For 17 crystals of three elements, the formation energy and volume per atom were calculated with PBEsol using VASP, and the results are collected in the following table.

| crystal | formation energy (eV/atom) | volume per atom (Å³) |
|---|---|---|
| CsKBr2 (P-3m1) | -1.8437 | 40.6 |
| Cd3TeS2 (P3m1) | -0.4966 | 27.7 |
| Al4As3P (P6_3mc) | -0.4630 | 22.3 |
| MgSn3O4 (P-1) | -1.6059 | 17.0 |
| Ga2Cd3Pt3 (Pmm2) | -0.1998 | 16.8 |
| Zr2InCo2 (P4/mbm) | -0.3992 | 16.4 |
| Sc3Rh2Ru (P-3m1) | -0.8589 | 16.0 |
| Mg3Cu2Ag3 (C222) | -0.1007 | 15.9 |
| PdIrSi2 (Pmn2_1) | -0.7179 | 14.3 |
| Nb2VC (P6_3/mmc) | -0.1721 | 13.9 |
| TiAl3Ni2 (P-3m1) | -0.5190 | 13.3 |
| Sr3Ir2O7 (C2/m) | -1.8591 | 13.2 |
| CaZn3O4 (I-42m) | -1.8209 | 13.0 |
| CoNi4Si10 (C2/m) | -0.4993 | 12.8 |
| MnFe2Co (Immm) | 0.0532 | 10.8 |
| NbSi7C8 (Cm) | -0.1022 | 10.8 |
| Sc5NiN6 (P-3m1) | -1.6340 | 10.6 |

Of the crystals listed, CsKBr2 has the largest volume per atom (40.6 Å³), while the smallest volume per atom belongs to Sc5NiN6 (10.6 Å³). Here the volume per atom varies without any evident dependence on the formation energy. Comparing Cd3TeS2 with CoNi4Si10 is instructive here: their formation energy differs only slightly, -0.4966 eV/atom against -0.4993 eV/atom, while their volume per atom is clearly different, 27.7 Å³ against 12.8 Å³.